Bismuth-doped crystals that contain sulfur, distance to the site's neighbours, substitution energy and change in volume per atom from calculation

For 14 bismuth-doped crystals that contain sulfur, distance to the site's neighbours, substitution energy and change in volume per atom were computed at the rVV10 level using the unnamed plane-wave code and are summarized in the table.

| crystal | crystal structure | defect | mean distance to neighbours (Å) | substitution energy (eV) | change in volume (%) |
|---|---|---|---|---|---|
| Hf2TeSeS2 | P3m1 | Bi-doped, cell of 24 atoms | 3.111 | 1.31 | -0.228 |
| GeSb4Te6S | P-3m1 | Bi-doped, cell of 36 atoms | 3.191 | -0.23 | 0.451 |
| Mo2Te3S | P3m1 | Bi-doped, cell of 24 atoms | 2.927 | 0.85 | 0.453 |
| Ge4SnTe4S | R3m | Bi-doped, cell of 30 atoms | 2.883 | 0.99 | 0.504 |
| Mo2TeSeS2 | P3m1 | Bi-doped, cell of 36 atoms | 2.908 | 1.97 | 1.176 |
| Sb2AsS2 | C2/m | Bi-doped, cell of 30 atoms | 2.918 | 0.25 | 2.246 |
| PdGeS3 | C2/m | Bi-doped, cell of 30 atoms | 2.665 | 1.41 | 2.434 |
| HfS3 | P2_1/m | Bi-doped, cell of 32 atoms | 2.978 | 4.30 | 2.609 |
| Nb2Sn2SeS7 | P3m1 | Bi-doped, cell of 36 atoms | 2.842 | 2.47 | 2.954 |
| VPt3S8 | P-3m1 | Bi-doped, cell of 36 atoms | 2.694 | 1.41 | 3.657 |
| SiS2 | P2_1/c | Bi-doped, cell of 36 atoms | 2.635 | 2.59 | 3.818 |
| MoS2 | R3m | Bi-doped, cell of 36 atoms | 2.716 | 5.35 | 3.836 |
| GaS | P6_3/mmc | Bi-doped, cell of 32 atoms | 2.778 | 2.75 | 3.867 |
| NbWS4 | P-6m2 | Bi-doped, cell of 24 atoms | 2.701 | 5.03 | 4.294 |

Bi-doped MoS2 has the highest substitution energy in the table (5.35 eV), and Bi-doped GeSb4Te6S has the lowest substitution energy (-0.23 eV). A larger change in volume per atom is mostly accompanied by a higher substitution energy. For Bi-doped Sb2AsS2 and Bi-doped Hf2TeSeS2 the trend does not hold: Bi-doped Sb2AsS2 has the larger change in volume per atom (2.246 %, -0.228 % for Bi-doped Hf2TeSeS2), and its substitution energy of 0.25 eV is lower than the 1.31 eV of Bi-doped Hf2TeSeS2. Bi-doped MoS2 and Bi-doped GaS have nearly equal change in volume per atom (3.836 % and 3.867 %) but clearly different substitution energy (5.35 eV and 2.75 eV). The substitution energy averages 0.98 eV over the 5 entries that contain tellurium and 2.84 eV over all other entries. The defects considered carry no charge, and the elemental phases serve as the source and sink of exchanged atoms.